We calculated the formation energy and volume per atom of 8 crystals that contain nitrogen with PBEsol in GPAW and list the results below. The column of mean atomic mass is fixed by the composition and does not depend on the calculations.

| crystal | structure | formation energy (eV/atom) | mean atomic mass (u) | volume per atom (Å³) |
|---|---|---|---|---|
| W2N | R-3m | -0.228 | 127.23 | 11.91 |
| TaW2N3 | Amm2 | -0.636 | 98.44 | 10.24 |
| W2MoN3 | R32 | -0.380 | 84.28 | 10.00 |
| AlIn2P2N | P3m1 | -0.148 | 55.43 | 20.23 |
| MgGeN2 | Pna2_1 | -0.671 | 31.24 | 11.87 |
| Ti3CN2 | Cmcm | -1.603 | 30.60 | 9.52 |
| Al5InN6 | R3 | -1.177 | 27.81 | 11.26 |
| BeSiN2 | Pna2_1 | -1.302 | 16.28 | 8.43 |

No crystal in the table exceeds AlIn2P2N in formation energy, at -0.148 eV/atom, and none falls below Ti3CN2, at -1.603 eV/atom. Ordered by formation energy, the crystals fall roughly into the same order of volume per atom. W2MoN3 is an exception: its formation energy is higher than that of MgGeN2 (-0.380 eV/atom against -0.671 eV/atom), yet its volume per atom is smaller (10.00 Å³ against 11.87 Å³). The 3 crystals that contain tungsten have a mean formation energy of -0.415 eV/atom, the others one of -0.980 eV/atom.